### Point defects in crystals that contain hydrogen: gap between filled and empty levels and maximum atomic spin moment

Below are the gap between filled and empty levels and maximum atomic spin moment of 9 point defects in crystals that contain hydrogen. Each value comes from an HSE06 calculation carried out in VASP 6.6.1. Before these calculations, the structures were relaxed with PBE, which is not the method used for the values themselves.

```json
[
  {"crystal": "SrMg2FeH8", "crystal structure": "P-3m1", "defect": "H vacancy (next to 1 Fe), cell of 35 atoms", "gap between filled and empty levels (eV)": 2.26, "max. spin moment of an atom (μB)": 0.650},
  {"crystal": "LiHS", "crystal structure": "Pcca", "defect": "H vacancy (site 2 of 2), cell of 47 atoms", "gap between filled and empty levels (eV)": 1.57, "max. spin moment of an atom (μB)": 0.510},
  {"crystal": "Sr2H3I", "crystal structure": "P-3m1", "defect": "H vacancy (12-fold site), cell of 23 atoms", "gap between filled and empty levels (eV)": 0.41, "max. spin moment of an atom (μB)": 0.026},
  {"crystal": "RbNaHI", "crystal structure": "P4mm", "defect": "12.5% Te", "gap between filled and empty levels (eV)": 0.97, "max. spin moment of an atom (μB)": 0.436},
  {"crystal": "ScHO2", "crystal structure": "Pnma", "defect": "Sc vacancy, cell of 31 atoms", "gap between filled and empty levels (eV)": 1.41, "max. spin moment of an atom (μB)": 0.602},
  {"crystal": "LiMgH3", "crystal structure": "R3c", "defect": "Mg vacancy, cell of 69 atoms", "gap between filled and empty levels (eV)": 0.20, "max. spin moment of an atom (μB)": 0.162},
  {"crystal": "SrGaSnH", "crystal structure": "P3m1", "defect": "P-doped, cell of 36 atoms", "gap between filled and empty levels (eV)": 0.00, "max. spin moment of an atom (μB)": 0.067},
  {"crystal": "LiH2N", "crystal structure": "I-4", "defect": "Li vacancy (4-fold site), cell of 31 atoms", "gap between filled and empty levels (eV)": 0.13, "max. spin moment of an atom (μB)": 0.196},
  {"crystal": "GdH3O3", "crystal structure": "P6_3/m", "defect": "O vacancy, cell of 27 atoms", "gap between filled and empty levels (eV)": 4.91, "max. spin moment of an atom (μB)": 6.854}
]
```

The maximum atomic spin moment and the gap between filled and empty levels largely go together: a larger maximum atomic spin moment usually comes with a larger gap between filled and empty levels. One exception is the Li vacancy in LiH2N, which has a larger maximum atomic spin moment than the H vacancy in Sr2H3I (0.196 μB against 0.026 μB) but a smaller gap between filled and empty levels (0.13 eV against 0.41 eV). The largest gap between filled and empty levels belongs to the O vacancy in GdH3O3 (4.91 eV) and the smallest to P-doped SrGaSnH (0.00 eV).